Listed below are the minimum optical phonon frequency, mean nearest-neighbour distance and elastic constant C12 of 15 crystals of space group R3m that contain sulfur. All values were obtained from Stillinger-Weber calculations in LAMMPS.

```
crystal,min. optical phonon at Γ (cm⁻¹),mean nearest-neighbour distance (Å),C12 (GPa)
Zn5SeS4,47,2.35,64
Zn4HgS5,38,2.35,61
Zn3CdSeS3,125,2.40,58
Zn3Cd2Se4S,41,2.46,43
Zn3Hg2Se3S2,36,2.46,50
Zn2Cd5Se6S,29,2.52,39
Cd5Hg2S7,32,2.53,39
Cd7SeS6,37,2.53,34
Cd5Hg2TeS6,29,2.54,40
Cd4HgSe2S3,39,2.55,35
Cd5TeS4,43,2.55,35
Cd2Hg3Se2S3,33,2.56,41
Cd4HgSe4S,37,2.59,35
Hg5TeSe2S2,26,2.60,42
ZnCd4Te3S2,34,2.61,32
```

Crystals with a larger mean nearest-neighbour distance tend to have a lower elastic constant C12, although not without exception. One deviation concerns Hg5TeSe2S2 and Cd7SeS6: with 2.60 Å against 2.53 Å, Hg5TeSe2S2 has the larger mean nearest-neighbour distance, yet its elastic constant C12, 42 GPa, is higher than the 34 GPa of Cd7SeS6.